**Gallium vacancies in crystals that contain gallium: maximum shift of a host atom and density of states near the Fermi level**

For 15 gallium vacancies in crystals that contain gallium, we calculated the maximum shift of a host atom and density of states near the Fermi level. The calculations used PBEsol and were carried out in VASP.

| crystal | crystal structure | defect | max. shift of a host atom (Å) | DOS within 0.4 eV of the Fermi level (states/eV per atom) |
|---|---|---|---|---|
| Ga6AsP2N3 | Cm | Ga vacancy (site 5 of 6), cell of 23 atoms | 1.99 | 0.131 |
| AlGaAsN | R3m | Ga vacancy, cell of 27 atoms | 0.50 | 0.176 |
| GaInAsN | P3m1 | Ga vacancy, cell of 35 atoms | 0.45 | 0.161 |
| Al4Ga2As3N3 | P3m1 | Ga vacancy (4-fold site), cell of 35 atoms | 0.43 | 0.135 |
| AlGa2BSb4 | R3m | Ga vacancy (site 2 of 2), cell of 31 atoms | 0.42 | 0.219 |
| GaBSbN | P3m1 | Ga vacancy, cell of 35 atoms | 0.41 | 0.125 |
| Ga4Sb3As | R3m | Ga vacancy (site 3 of 4), cell of 31 atoms | 0.40 | 0.235 |
| Ga3Sb2P | P3m1 | Ga vacancy (next to 4 Sb), cell of 23 atoms | 0.40 | 0.318 |
| Hf6Ga2Fe | P-62m | Ga vacancy, cell of 26 atoms | 0.20 | 1.046 |
| AlGa | C2/m | Ga vacancy, cell of 35 atoms | 0.17 | 0.401 |
| GaSnTe2 | P4/mmm | Ga vacancy, cell of 31 atoms | 0.16 | 0.453 |
| Al2Ga2SbN3 | Pm | Ga vacancy (next to 1 N), cell of 31 atoms | 0.13 | 0.193 |
| AlGa7Au4 | Amm2 | Ga vacancy (site 2 of 5), cell of 23 atoms | 0.11 | 0.359 |
| GaRu3 | P6_3/mmc | Ga vacancy, cell of 23 atoms | 0.11 | 1.281 |
| SrGa2 | P6/mmm | Ga vacancy, cell of 23 atoms | 0.06 | 0.466 |

The maximum shift of a host atom spans a range from 0.06 Å for the Ga vacancy in SrGa2 to 1.99 Å for the Ga vacancy in Ga6AsP2N3. Crystals with a larger maximum shift of a host atom tend to have a lower density of states near the Fermi level. Compare the Ga vacancy in AlGaAsN with the Ga vacancy in GaBSbN. The maximum shift of a host atom is 0.50 Å for the Ga vacancy in AlGaAsN and 0.41 Å for the Ga vacancy in GaBSbN. The density of states near the Fermi level is 0.176 states/eV per atom for the Ga vacancy in AlGaAsN and 0.125 states/eV per atom for the Ga vacancy in GaBSbN. So the Ga vacancy in AlGaAsN has the larger maximum shift of a host atom but the higher density of states near the Fermi level. The 5 crystals that contain arsenic have a mean maximum shift of a host atom of 0.75 Å. The others average 0.22 Å.